## Calculated surface energy and mean nearest-neighbour distance of films with (10-10) faces that contain nitrogen

This table contains the surface energy and mean nearest-neighbour distance of 11 films with (10-10) faces that contain nitrogen. All values were obtained from calculations with PET-MAD-S 1.6 in UPET 0.3.1.

| crystal | crystal structure | film | surface energy (J/m²) | mean nearest-neighbour distance (Å) |
|---|---|---|---|---|
| B6As2PN3(10-10) | P31m | 8.9 Å | -0.88 | 1.64 |
| WN(10-10) | NiAs type | 9.8 Å | 0.95 | 2.15 |
| MoN(10-10) | NiAs type | 7.5 Å | 1.59 | 2.12 |
| AlGa3In2N6(10-10) | P31m | 9.9 Å | 1.62 | 1.93 |
| ZrCdN2(10-10) | R-3m | 5.7 Å | 2.08 | 2.03 |
| HfN(10-10) | NiAs type | 10.8 Å | 2.46 | 2.22 |
| Al5GaN6(10-10) | P31m | 9.4 Å | 2.46 | 1.84 |
| Hf2TiN3(10-10) | P-3m1 | 8.2 Å | 2.82 | 2.08 |
| Zr2HfCN2(10-10) | P-3m1 | 5.6 Å | 2.85 | 2.09 |
| Ta5NbN6(10-10) | P-62m | 9.0 Å | 3.20 | 2.04 |
| TaNb2N3(10-10) | R32 | 4.4 Å | 3.30 | 2.10 |

The mean nearest-neighbour distance ranges from 1.64 Å for B6As2PN3(10-10) to 2.22 Å for HfN(10-10). There is no evident relation in this table between the mean nearest-neighbour distance of a crystal and its surface energy. Although the mean nearest-neighbour distance of MoN(10-10) (2.12 Å) is close to that of TaNb2N3(10-10) (2.10 Å), the two differ markedly in surface energy, with 1.59 J/m² and 3.30 J/m².